19 crystals that contain lanthanum with their densities of states near the Fermi level, calculated with PBE in CP2K 2026.2. The mean atomic mass is not calculated but taken from the formula.

```
crystal             structure  DOS within 0.2 eV of the Fermi level (states/eV per atom)  mean atomic mass (u)
LaOs3Pb2               P6/mmm                                                      1.245                 187.3
LaCeTa2S2                P4mm                                                      1.475                 117.5
LaNi2SnPb                I4mm                                                      0.800                 116.4
La2Ga4Pd3Ir              P4mm                                                      0.828                 106.8
La2InCu2               P4/mbm                                                      0.796                 103.9
LaNbInC                P6_3mc                                                      0.717                  89.7
LaAl2Sb2                P-3m1                                                      0.607                  87.3
LaNi2SiSn                I4mm                                                      0.760                  80.6
La2PtO4                I4/mmm                                                      0.324                  76.7
LaAl2As2                P-3m1                                                      0.553                  68.5
LaAl2Ga2               I4/mmm                                                      0.394                  66.5
LaSi2                  P6/mmm                                                      0.642                  65.0
LaAl2             cubic Laves                                                      0.649                  64.3
LaNiSnH2             P6_3/mmc                                                      0.369                  63.7
LaMnSi2                  Cmcm                                                      0.355                  62.5
LaNbAlPbO6              F-43m                                                      0.499                  56.2
LaCoO3       cubic perovskite                                                      0.838                  49.2
LaV2AgO6               P4/mmm                                                      0.268                  44.5
LaYTi2O6               P4/mmm                                                      0.379                  42.0
```

Crystals with a higher mean atomic mass mostly have a higher density of states near the Fermi level. For LaAl2Sb2 the mean atomic mass is higher than for LaCoO3 (87.3 u, 49.2 u), but the density of states near the Fermi level is lower (0.607 states/eV per atom, 0.838 states/eV per atom). Mean atomic mass hardly separates LaCeTa2S2 and LaNi2SnPb (117.5 u, 116.4 u), but density of states near the Fermi level does (1.475 states/eV per atom, 0.800 states/eV per atom).